Calculated change in volume per atom, maximum gap near the Fermi level and maximum atomic spin moment of germanium-doped crystals

Each row of the table below is one of 8 germanium-doped crystals. The columns give the change in volume per atom, maximum gap near the Fermi level and maximum atomic spin moment, which we calculated with PBE in VASP.

```
crystal    crystal structure                                                                defect  change in volume (%)  max. gap near the Fermi level (eV)  max. spin moment of an atom (μB)
ScN              zinc blende                                            Ge-doped, cell of 32 atoms                   4.1                                 1.1                               0.3
BaLaGaO4          P2_12_12_1                                            Ge-doped, cell of 28 atoms                  -0.4                                 2.1                               0.2
La2AlGaO6                R-3                                            Ge-doped, cell of 40 atoms                   1.4                                 2.9                               0.3
Sc2AlGaO6                 R3                                            Ge-doped, cell of 40 atoms                   0.9                                 2.9                               0.3
Al5GaN6                   R3                                            Ge-doped, cell of 48 atoms                   0.9                                 3.1                               0.2
AlN                 wurtzite  Ge-doped, −1.5% biaxial strain in the (0001) plane, cell of 36 atoms                   1.3                                 3.2                               0.2
GaPO4                    I-4                                            Ge-doped, cell of 30 atoms                   3.3                                 4.3                               0.2
LiPF6                    R-3    Ge-doped, +3% biaxial strain in the (0001) plane, cell of 32 atoms                   2.5                                 6.7                               0.1
```

Sorting the crystals by change in volume per atom did not put the maximum gap near the Fermi level in any clear order. Looking down the change in volume per atom column, we found the largest value for Ge-doped ScN (4.1 %) and the smallest for Ge-doped BaLaGaO4 (-0.4 %). The 5 crystals that contain gallium had a mean change in volume per atom of 1.2 %. For the other crystals the mean was 2.6 %.